# Crystals of three elements: mean nearest-neighbour distance, transverse speed of sound, bulk modulus and Young's modulus

Listed are 12 crystals of three elements with their mean nearest-neighbour distance, transverse speed of sound, bulk modulus and Young's modulus, as calculated with EAM in LAMMPS.

```
crystal            mean nearest-neighbour distance (Å)  transverse speed of sound (km/s)  bulk modulus (GPa)  Young's modulus (GPa)
Ti4Al7Pt (Pmmm)                                 2.8209                              2.29                  71                   67.1
Cu3Ag3Pt (Cmcm)                                 2.6305                              1.73                 106                   94.9
AlCu3Ag (R3m)                                   2.6554                              1.89                 107                   75.3
Fe2CoNi (R3m)                                   2.5156                              2.32                 139                  122.3
Al12CuPt3 (Im-3m)                               2.7700                              2.69                 140                  128.9
Fe9Pd2Pt (Cmmm)                                 2.5774                              2.09                 145                  121.0
FeCoNi2 (Cmmm)                                  2.4991                              2.74                 164                  173.1
Co3Ni4Cu (P2/m)                                 2.4939                              2.90                 174                  196.6
Fe14CoPd (Pm-3m)                                2.4679                              3.04                 176                  201.6
FeCoPt (P3m1)                                   2.5282                              1.86                 177                  132.9
CoNiPt2 (Pmmm)                                  2.6025                              1.92                 224                  167.5
TaW2Mo2 (Cm)                                    2.7464                              2.82                 263                  315.2
```

The highest transverse speed of sound is found for Fe14CoPd and the lowest transverse speed of sound for Cu3Ag3Pt, at 3.04 km/s and 1.73 km/s. The Young's modulus and the transverse speed of sound largely follow each other: a higher Young's modulus usually comes with a higher transverse speed of sound.

One exception is FeCoPt compared with Ti4Al7Pt: its Young's modulus is higher (132.9 GPa against 67.1 GPa), but its transverse speed of sound is lower (1.86 km/s against 2.29 km/s). The Young's modulus is higher for CoNiPt2 (167.5 GPa) than for Fe2CoNi (122.3 GPa), but the transverse speed of sound is lower for CoNiPt2 (1.92 km/s) than for Fe2CoNi (2.32 km/s), so this pair is another exception. The 6 crystals that contain platinum have a mean transverse speed of sound of 2.10 km/s, the others one of 2.62 km/s.